Table 1 lists the work function and density of states near the Fermi level of 16 films with (110) faces. I calculated all values with LDA in GPAW 26.7.0. All calculations start from structures that I relaxed previously with PBE.

```
crystal       crystal structure                    film  work function (eV)  DOS within 0.2 eV of the Fermi level (states/eV per atom)
FeCo2Pt(110)                  –  8 Å, Pt at the surface                 5.7                                                       1.18
FeRu(110)                     –  8 Å, Ru at the surface                 5.5                                                       1.39
CuAu(110)                P4/mmm                   6.1 Å                 5.3                                                       0.32
CuSnP2(110)               I-42d                   7.9 Å                 5.2                                                       0.47
Ir(110)                     fcc                   6.8 Å                 5.1                                                       1.58
AlGaCo2(110)             P4/mmm                   8.1 Å                 5.1                                                       0.79
CdTe(110)             rock salt                   6.4 Å                 5.1                                                       0.46
Al2CoRu(110)            Heusler                   4.1 Å                 5.0                                                       1.63
VB(110)               rock salt                  10.6 Å                 4.5                                                       0.71
LiAg2Ge(110)            Heusler                   6.8 Å                 4.5                                                       0.35
FeCu3(110)               P4/mmm                   5.4 Å                 4.5                                                       0.76
Sn(110)                I4_1/amd                   6.3 Å                 4.3                                                       1.04
Co(110)                     fcc                   8.7 Å                 3.9                                                       1.20
HfN(110)              rock salt                  19.3 Å                 3.9                                                       0.39
HfNbC2(110)              P4/mmm                   4.6 Å                 3.5                                                       0.33
YCu(110)                      –   7 Å, Y at the surface                 3.4                                                       0.92
```

The densities of states near the Fermi level and work functions in the table do not vary together in any evident manner. The calculated work function is smallest for YCu(110), with 3.4 eV, and largest for FeCo2Pt(110), with 5.7 eV.